Crystals of space group Pnma: density of states near the Fermi level, mean nearest-neighbour distance and density

Using VASP 6.6.1 with r2SCAN, the density of states near the Fermi level, mean nearest-neighbour distance and density were calculated for 12 crystals of space group Pnma. The table shows the results.

\begin{tabular}{lrrr}
\hline
crystal & DOS within 0.2 eV of the Fermi level (states/eV per atom) & mean nearest-neighbour distance (Å) & density (g/cm³) \\
\hline
PtGe & 0.2 & 2.485 & 13.5 \\
GaAu & 0.2 & 2.601 & 12.5 \\
WP & 0.4 & 2.461 & 12.3 \\
ThPd & 0.8 & 2.992 & 11.5 \\
PdGe & 0.2 & 2.496 & 9.2 \\
ThSi & 0.6 & 2.841 & 8.9 \\
CoSi & 0.5 & 2.264 & 6.4 \\
YNi & 0.7 & 2.667 & 6.1 \\
InS & 0.2 & 2.574 & 5.2 \\
VS & 0.9 & 2.323 & 5.1 \\
VSi & 0.8 & 2.406 & 5.1 \\
SrSi & 0.2 & 2.867 & 3.5 \\
\hline
\end{tabular}

Looking at the mean nearest-neighbour distance column, the largest value belongs to ThPd (2.992 Å) and the smallest to CoSi (2.264 Å). Comparing the mean nearest-neighbour distance with the density of states near the Fermi level does not reveal any clear pattern here.